This table gives the mean nearest-neighbour distance, surface energy and density of states near the Fermi level of 7 films that contain aluminium. The figures were calculated, using r2SCAN+D3(BJ)-ATM within the unnamed code.

| crystal | crystal structure | film | mean nearest-neighbour distance (Å) | surface energy (J/m²) | DOS within 0.2 eV of the Fermi level (states/eV per atom) |
|---|---|---|---|---|---|
| Al2Cu(010) | Cmcm | 17.5 Å | 2.6303 | 1.5 | 0.333 |
| ThLuAl6(11-20) | P-6m2 | 9.4 Å | 2.7917 | 1.6 | 0.486 |
| HfAl(11-20) | WC type | 10.7 Å | 2.8459 | 1.6 | 0.543 |
| TiAl2Ag(110) | P4/mmm | 8.1 Å | 2.7590 | 1.7 | 0.617 |
| AlB2(10-11) | P6/mmm | 14.2 Å | 1.9010 | 1.7 | 0.078 |
| TiAl2(100) | Cmmm | 5.9 Å | 2.7437 | 2.1 | 0.575 |
| Al3Pt2(10-10) | P-3m1 | 10.9 Å | 2.4736 | 2.3 | 0.256 |

- As a general trend, a crystal with a larger mean nearest-neighbour distance tends to have a higher density of states near the Fermi level too.
- The trend does not hold for ThLuAl6(11-20) and TiAl2(100). Although the mean nearest-neighbour distance of ThLuAl6(11-20) is larger (2.7917 Å against 2.7437 Å), its density of states near the Fermi level of 0.486 states/eV per atom is lower than the 0.575 states/eV per atom of TiAl2(100).
- The mean nearest-neighbour distance ranges from 1.9010 Å for AlB2(10-11) up to 2.8459 Å for HfAl(11-20).